Overview of mean nearest-neighbour distance and work function for films with (0001) faces

For 14 films with (0001) faces, the table lists mean nearest-neighbour distance and work function. These are calculated values, obtained with LDA in the unnamed plane-wave code.

| crystal | crystal structure | film | mean nearest-neighbour distance (Å) | work function (eV) |
|---|---|---|---|---|
| Ag(0001) | P6_3/mmc | 16.5 Å | 2.816 | 4.860 |
| Te(0001) | P3_121 | 10.0 Å | 2.793 | 4.594 |
| MoSn2(0001) | P6_222 | 12.3 Å | 2.754 | 4.473 |
| TaAlGe(0001) | – | 9 Å, Al at the surface | 2.614 | 4.387 |
| TaGeAs(0001) | – | 9 Å, As at the surface | 2.613 | 4.691 |
| TaGe2(0001) | – | 9 Å, Ge at the surface | 2.586 | 4.615 |
| Ru3Mo(0001) | P6_3/mmc | 6.4 Å | 2.571 | 5.191 |
| InMo3Se3(0001) | P6_3/m | 4.5 Å | 2.548 | 4.831 |
| TaSiGe(0001) | – | 9 Å, Si at the surface | 2.530 | 4.647 |
| Mn3Al3Ir2(0001) | – | 8 Å, Al at the surface | 2.437 | 4.816 |
| Mg3Mn3Ir2(0001) | – | 8 Å, Mg at the surface | 2.414 | 4.317 |
| Co(0001) | hcp | 9.9 Å | 2.377 | 5.395 |
| Mn3Ir(0001) | – | 8 Å, Mn at the surface | 2.332 | 5.332 |
| Ti2O3(0001) | R-3c | 11.5 Å | 1.923 | 3.407 |

Comparing mean nearest-neighbour distance with work function across these crystals, I find no recognisable pattern. Of all the crystals here, Co(0001) has the largest work function (5.395 eV) and Ti2O3(0001) the smallest (3.407 eV).